Values of substitution energy and distance to the site's neighbours in indium-doped crystals

This table covers 12 indium-doped crystals. Their substitution energy and distance to the site's neighbours were obtained from calculations with PBE in VASP.

\begin{tabular}{lrrrr}
\hline
crystal & crystal structure & defect & substitution energy (eV) & mean distance to neighbours (Å) \\
\hline
CaPtB2O6 & R-3 & In-doped, cell of 40 atoms & -2.062 & 2.17 \\
TiN & rock salt & In-doped, cell of 32 atoms & 5.902 & 2.21 \\
Ba2AgSi3 & Fddd & In-doped, cell of 24 atoms & 0.653 & 2.64 \\
Zn2Hg2SeS3 & P3m1 & In-doped, cell of 48 atoms & 0.749 & 2.64 \\
ZnCu & CsCl type & In-doped, cell of 32 atoms & 0.523 & 2.67 \\
ZnCd2S3 & P3m1 & In-doped, cell of 36 atoms & 0.990 & 2.68 \\
Hf2Al3Cu & R-3m & In-doped, cell of 24 atoms & 1.036 & 2.70 \\
CaPt2 & cubic Laves & In-doped, cell of 24 atoms & 0.528 & 2.73 \\
Sn2TeS3 & Ima2 & In-doped, cell of 24 atoms & -0.150 & 2.77 \\
PtSb2 & Pa-3 & In-doped, cell of 24 atoms & 0.648 & 2.79 \\
ZnCd3Te2Se2 & P3m1 & In-doped, cell of 32 atoms & 0.680 & 2.86 \\
Li2CdPb & Heusler & In-doped, cell of 32 atoms & -0.066 & 3.00 \\
\hline
\end{tabular}

In-doped TiN shows the highest substitution energy in the table (5.902 eV), while In-doped CaPtB2O6 shows the lowest substitution energy (−2.062 eV). The substitution energy does not follow the distance to the site's neighbours in any evident manner here. All defects are treated as neutral. Their energies are given for exchange of atoms with the pure elements.